The table lists the band gap, ionisation energy and electron affinity of 9 films that contain aluminium. I calculated all values with PBEsol in GPAW. The crystal structures used here had been relaxed beforehand with r2SCAN.

\begin{tabular}{lrrrrr}
\hline
crystal & crystal structure & film & band gap (eV) & ionisation energy (eV) & electron affinity (eV) \\
\hline
AlGa2Sb2As(11-20) & P3m1 & 6.4 Å & 0.192 & 4.820 & 4.63 \\
AlSb(11-20) & wurtzite & 6.5 Å & 0.633 & 5.130 & 4.50 \\
GaAlAs2(100) & Pmn2\_1 & 8.0 Å & 1.101 & 5.121 & 4.02 \\
AlInAsP(11-20) & P3m1 & 6.2 Å & 1.152 & 5.435 & 4.28 \\
AlSiP3(001) & Pnma & 6.1 Å & 1.192 & 5.048 & 3.86 \\
Al2Ga2AsP3(010) & Cm & 7.9 Å & 1.256 & 5.416 & 4.16 \\
AlGa4P5(100) & Imm2 & 7.8 Å & 1.258 & 5.477 & 4.22 \\
Al2SbP(11-20) & R3m & 4.1 Å & 1.854 & 5.582 & 3.73 \\
Al3Ga2P5(010) & Cm & 3.9 Å & 2.164 & 5.821 & 3.66 \\
\hline
\end{tabular}

Crystals with a larger electron affinity mostly have a smaller band gap. AlGa4P5(100) does not follow this: its electron affinity is larger than that of GaAlAs2(100) (4.22 eV against 4.02 eV), yet its band gap is larger (1.258 eV against 1.101 eV). Crystals that contain phosphorus (6 of them) average 3.98 eV in electron affinity, while the others average 4.38 eV.